## Films that contain nitrogen: ionisation energy, electron affinity and minimum direct gap

For 14 films that contain nitrogen I calculated the ionisation energy, electron affinity and minimum direct gap with PBE0@PBE, using GPAW, and collected the results below. Before these calculations, the structures had been relaxed with PBEsol.

| crystal | crystal structure | film | ionisation energy (eV) | electron affinity (eV) | minimum direct gap (eV) |
|---|---|---|---|---|---|
| Ba3GaN3(0001) | P6_3/m | 11.4 Å | 3.877 | 1.67 | 2.3 |
| YAlN2(11-20) | P3m1 | 3.4 Å | 4.836 | 1.50 | 3.4 |
| GaAlN2(110) | P4/mmm | 18.6 Å | 5.506 | 2.80 | 3.3 |
| AlGa2N3(010) | Immm | 8.3 Å | 5.643 | 2.83 | 3.6 |
| AlN(110) | rock salt | 11.5 Å | 5.873 | 2.75 | 3.1 |
| RbPC2N2(100) | – | 9 Å, P at the surface | 6.061 | 1.53 | 4.6 |
| AlBN2(100) | Pmn2_1 | 9.9 Å | 6.353 | 1.57 | 4.8 |
| AlGaInN3(100) | P2_1 | 9.8 Å | 6.661 | 3.46 | 3.2 |
| AlGaB2N4(010) | Cm | 4.2 Å | 6.678 | 3.18 | 3.5 |
| GaN(10-10) | wurtzite | 11.0 Å | 6.881 | 3.36 | 3.5 |
| GaAl3N4(100) | Pmn2_1 | 7.8 Å | 6.993 | 2.53 | 4.5 |
| BaCSNCl(010) | P2_1/m | 4.6 Å | 7.583 | 1.49 | 6.1 |
| BN(110) | zinc blende | 5.1 Å | 7.797 | 3.06 | 5.6 |
| AlNO4(100) | P2_1 | 3.9 Å | 9.781 | 1.85 | 8.1 |

Crystals with a larger minimum direct gap mostly have a higher ionisation energy as well, though not in every case. This does not hold for AlGa2N3(010) and AlGaInN3(100), though: the minimum direct gap of AlGa2N3(010) is larger (3.6 eV compared with 3.2 eV), yet its ionisation energy is lower than that of AlGaInN3(100) (5.643 eV compared with 6.661 eV). A further exception: RbPC2N2(100) has a larger minimum direct gap than GaN(10-10) (4.6 eV and 3.5 eV), and still its ionisation energy of 6.061 eV is lower than the 6.881 eV of GaN(10-10). For the 7 crystals that contain gallium, the minimum direct gap averages 3.4 eV. The others average 5.1 eV.